**Numerical experiment: minimum direct gaps of crystals that contain barium**

PW91 calculations in SIESTA supplied the minimum direct gaps of the 17 crystals that contain barium in the following table. Structural relaxation preceded these calculations and was done with PBE. The column of mean atomic mass derives from the formula alone, not from the calculations.

| crystal | structure | minimum direct gap (eV) | mean atomic mass (u) |
|---|---|---|---|
| BaSrTi2O6 | Fm-3m | 1.737 | 41.67 |
| BaCaLuAsO6 | F-43m | 2.884 | 52.33 |
| BaSrHfPbO6 | F-43m | 2.008 | 70.66 |
| BaSrZr2O6 | Fm-3m | 3.126 | 50.34 |
| Ba6SiGeI4 | Fdd2 | 0.623 | 119.36 |
| BaSrHf2O6 | Fm-3m | 3.586 | 67.79 |
| BaCaZr2O6 | P4/mmm | 3.492 | 45.59 |
| K2BaSi4 | Ima2 | 1.324 | 46.84 |
| Ba2TiSnO6 | P4/mmm | 1.777 | 53.72 |
| BaHfAl2O6 | Imm2 | 3.871 | 46.58 |
| Ba3ZrTi2O9 | Cmmm | 2.135 | 49.53 |
| BaSrCa2Ti4O12 | I4/mmm | 1.834 | 34.43 |
| Ba2ZrTiO6 | P4/mmm | 1.996 | 50.97 |
| KBa4Sb3O | I4/mcm | 1.144 | 107.74 |
| BaSrHfSnO6 | F-43m | 3.645 | 61.81 |
| BaCaF4 | R-3m | 6.586 | 42.23 |
| BaSrZrHfO6 | F-43m | 3.334 | 59.07 |

Between mean atomic mass and minimum direct gap the table reveals no consistent trend. Dividing the table by whether the crystals contain calcium gives a mean minimum direct gap of 3.699 eV for the 4 that do and 2.331 eV for those that do not.